Calculations with SCAN in GPAW have now been completed for 12 crystals of two elements, and the table presents the resulting formation energy, density and density of states near the Fermi level.

```
crystal,structure,formation energy (eV/atom),density (g/cm³),DOS within 0.2 eV of the Fermi level (states/eV per atom)
TiN,rock salt,-1.934,5.41,0.4
HfC,rock salt,-1.088,12.81,0.1
TiRu,CsCl type,-0.942,8.63,0.2
Ga3Ni2,P-3m1,-0.460,8.10,0.2
MnRh,CsCl type,-0.407,9.49,0.8
VCl,rock salt,-0.267,3.85,0.8
In3Ni2,P-3m1,-0.231,8.88,0.3
WMo,Cmmm,0.023,14.92,0.5
ZrHf,R-3m,0.067,9.99,1.4
SiPb,zinc blende,0.387,6.67,0.1
SiC,rock salt,0.518,4.06,0.1
SiPb,CsCl type,0.717,8.41,0.6
```

Of the crystals in the table, SiPb (CsCl type) has the highest formation energy, at 0.717 eV/atom, and TiN the lowest, at -1.934 eV/atom. The data do not show any evident connection between the density of states near the Fermi level and the formation energy.